# Values of ionisation energy, band gap and electron affinity in a set of sheets that contain selenium

We calculated the ionisation energy, band gap and electron affinity of 8 sheets that contain selenium with TPSS, using VASP, and list them in the following table. The geometries come from a prior relaxation with PBE+D3(BJ).

| crystal | form | ionisation energy (eV) | band gap (eV) | electron affinity (eV) |
|---|---|---|---|---|
| WSeS | single layer | 5.388 | 1.7 | 3.7 |
| SnSeS | single layer | 6.199 | 1.0 | 5.2 |
| Bi2Se3 | turned 180°, Se over Bi | 5.644 | 0.6 | 5.1 |
| In2SeS | 2 layers | 5.818 | 1.3 | 4.5 |
| SnSe2 | 4 layers | 5.928 | 0.6 | 5.3 |
| BiSbTeSe2 | single layer | 5.649 | 1.0 | 4.7 |
| InSe | 3 layers | 5.539 | 0.9 | 4.6 |
| MoSe2 | single layer | 5.361 | 1.6 | 3.8 |

In most cases, the larger the electron affinity, the smaller the band gap. The trend does not hold for SnSeS and InSe, among others: SnSeS has the larger electron affinity of the two (5.2 eV against 4.6 eV) but a larger band gap (1.0 eV against 0.9 eV).